Using PET-OMat-S in UPET 0.3.1, the Debye temperature, elastic constant C44 and maximum zone-centre phonon frequency without LO shift were calculated for 18 crystals of two elements, and these values make up the table below.

```
crystal             elastic Debye temperature (K)  C44 (GPa)  max. phonon at Γ, no LO shift (cm⁻¹)
Cd3Sb2 (Pn-3m)                                 68          3                                122.30
LaIn (CsCl type)                              157         34                                 93.66
YAu (CsCl type)                               189         30                                 94.94
NiAg3 (Cu3Au type)                            237         51                                185.11
Al4Te3 (R-3m)                                 264         32                                277.09
ZnSe (wurtzite)                               266         23                                201.98
Cu6Au (R-3m)                                  277         38                                246.62
FeRh (CsCl type)                              318        108                                191.37
InRu (CsCl type)                              326         91                                188.91
ZnS (zinc blende)                             353         46                                259.55
ZnCo (P6/mmm)                                 362         35                                297.67
NiSi2 (fluorite)                              407         49                                300.09
CoCu (R-3m)                                   415         58                                270.48
InN (rock salt)                               466        117                                256.81
Cr3Re (P4/mmm)                                472        116                                300.88
AlRu (CsCl type)                              487        124                                305.29
RhRu3 (P-6m2)                                 490        125                                263.47
MoO3 (ReO3 type)                              706         67                                522.50
```

The two ends of the range of Debye temperature are MoO3, with the highest Debye temperature of 706 K, and Cd3Sb2, with the lowest Debye temperature of 68 K. There is a tendency in the table for a higher maximum zone-centre phonon frequency without LO shift to go together with a higher Debye temperature, even if not every crystal fits it. One exception can be seen when comparing Al4Te3 with InRu. Although Al4Te3 has the higher maximum zone-centre phonon frequency without LO shift (277.09 cm⁻¹ against 188.91 cm⁻¹), its Debye temperature of 264 K is lower than that of InRu, which is 326 K.